Density of states near the Fermi level, distance to the site's neighbours and change in volume per atom for a set of point defects in crystals that contain niobium

The table lists the density of states near the Fermi level, distance to the site's neighbours and change in volume per atom of 9 point defects in crystals that contain niobium. All values were calculated with PBE in VASP 6.6.1.

| crystal | crystal structure | defect | DOS within 0.4 eV of the Fermi level (states/eV per atom) | mean distance to neighbours (Å) | change in volume (%) |
|---|---|---|---|---|---|
| HfNb3Al2C2 | P3m1 | 25% Ga | 0.360 | 3.0213 | -0.20 |
| Nb | bcc | Sn-doped, cell of 32 atoms | 1.244 | 2.9245 | 0.41 |
| TaNbN2 | Pmm2 | 12.5% Sb, −1% biaxial strain in the (010) plane | 0.090 | 2.3650 | 0.67 |
| HfNbC2 | Pmmm | Zr-doped, +0.8% biaxial strain in the (100) plane, cell of 32 atoms | 0.288 | 2.3031 | 0.13 |
| TiNbC2 | R-3m | B-doped, cell of 28 atoms | 0.315 | 2.2428 | 0.67 |
| Ta3NbC4 | P-6m2 | O-doped, cell of 32 atoms | 0.441 | 2.2265 | -0.04 |
| HfNbAlC | P-3m1 | N-doped, cell of 32 atoms | 0.359 | 2.1956 | -0.31 |
| ZrNbCN | P4/mmm | 12.5% V | 0.399 | 2.1953 | -1.91 |
| Ti2NbVN4 | Pmmm | 25% H | 0.567 | 2.1588 | -1.95 |

A similar distance to the site's neighbours does not mean a similar change in volume per atom. N-doped HfNbAlC has 2.1956 Å and -0.31 %, while ZrNbCN with 12.5% V has 2.1953 Å and -1.91 %. A larger distance to the site's neighbours usually goes with a larger change in volume per atom here. This is a tendency, not a strict rule.

HfNb3Al2C2 with 25% Ga has a larger distance to the site's neighbours than B-doped TiNbC2, at 3.0213 Å against 2.2428 Å. Yet its change in volume per atom is smaller, at -0.20 % against 0.67 %. The mean change in volume per atom is -1.06 % for the 3 crystals that contain nitrogen. It is 0.11 % for the remaining ones.